Calculated density of states near the Fermi level and formation energy for crystals of space group P-6m2

Quantum ESPRESSO was used with PBEsol to calculate density of states near the Fermi level and formation energy. The calculations cover 10 crystals of space group P-6m2. The table below gives the results. The chemical formula alone gives the mean atomic mass. It is listed for reference, not as a calculated result.

| crystal | DOS within 0.2 eV of the Fermi level (states/eV per atom) | mean atomic mass (u) | formation energy (eV/atom) |
|---|---|---|---|
| Li2ZrMoO4 | 0.6 | 33.1 | -2.2176 |
| In2Ni3Pd | 0.9 | 85.4 | -0.0877 |
| Mn3Cr3Pt2 | 1.0 | 88.9 | -0.1512 |
| Ti4CrAlN2 | 0.7 | 37.3 | -1.0689 |
| TaInS2 | 0.3 | 90.0 | -0.9542 |
| CoNi2Cu | 1.1 | 60.0 | 0.0217 |
| Mn2CoRuGe2 | 0.7 | 69.2 | -0.1467 |
| V3N | 1.1 | 41.7 | -0.5494 |
| ZnFeO2 | 0.7 | 38.3 | -1.0772 |
| ScTi6Nb | 1.1 | 53.1 | 0.0631 |

In this table, a higher formation energy tends to go with a higher density of states near the Fermi level. The tendency has exceptions. In2Ni3Pd and V3N are an example of an exception. Although the formation energy of In2Ni3Pd is higher, at -0.0877 eV/atom against -0.5494 eV/atom, its density of states near the Fermi level is lower, at 0.9 states/eV per atom against 1.1 states/eV per atom. A further exception concerns TaInS2 and ZnFeO2. Of the two, TaInS2 has the higher formation energy: -0.9542 eV/atom compared with -1.0772 eV/atom. Yet the density of states near the Fermi level of TaInS2 is lower than that of ZnFeO2: 0.3 states/eV per atom compared with 0.7 states/eV per atom.